The maximum zone-centre phonon frequency without LO shift and elastic constant C13 given here for 17 crystals that contain rhenium were obtained by calculation, with PBEsol as the method and the unnamed code as the code.

| crystal | structure | max. phonon at Γ, no LO shift (cm⁻¹) | C13 (GPa) |
|---|---|---|---|
| Re2W3 | R-3m | 183.7 | 217 |
| Pt3Re | I4/mmm | 190.1 | 250 |
| TaRe2 | CdI2 type | 196.3 | 223 |
| Ta2Re3 | R-3m | 199.8 | 200 |
| NbRe2 | CdI2 type | 237.9 | 232 |
| ReW3 | P4_2/mmc | 247.6 | 193 |
| TiTaRe2 | P4mm | 306.7 | 192 |
| CsRe2P2 | I4/mmm | 399.4 | 32 |
| TaReMoP3 | P-6 | 432.6 | 183 |
| Al2Re | P6_3/mmc | 439.8 | 136 |
| ReMoS6 | P4/m | 462.1 | 41 |
| RePbF6 | R-3m | 617.5 | 47 |
| BaReF6 | R-3m | 619.7 | 34 |
| SrReF6 | R-3m | 633.4 | 41 |
| La2ReO5 | P4/n | 749.0 | 89 |
| NaAuRe2O8 | I-4 | 945.5 | 37 |
| NaInRe2O8 | I-4 | 948.7 | 16 |

- Looking at the maximum zone-centre phonon frequency without LO shift column, NaInRe2O8 stands at the top with 948.7 cm⁻¹, whereas Re2W3, at 183.7 cm⁻¹, has the lowest maximum zone-centre phonon frequency without LO shift of the table.
- In general, a higher elastic constant C13 goes along with a lower maximum zone-centre phonon frequency without LO shift in these crystals, with some exceptions.
- Not every pair fits the tendency. The elastic constant C13 of La2ReO5 (89 GPa) is higher than that of CsRe2P2 (32 GPa), but the maximum zone-centre phonon frequency without LO shift of La2ReO5, 749.0 cm⁻¹, is higher than the 399.4 cm⁻¹ found for CsRe2P2.
- A mean maximum zone-centre phonon frequency without LO shift of 881.1 cm⁻¹ is found for the 3 crystals that contain oxygen, and one of 369.0 cm⁻¹ for the remaining crystals.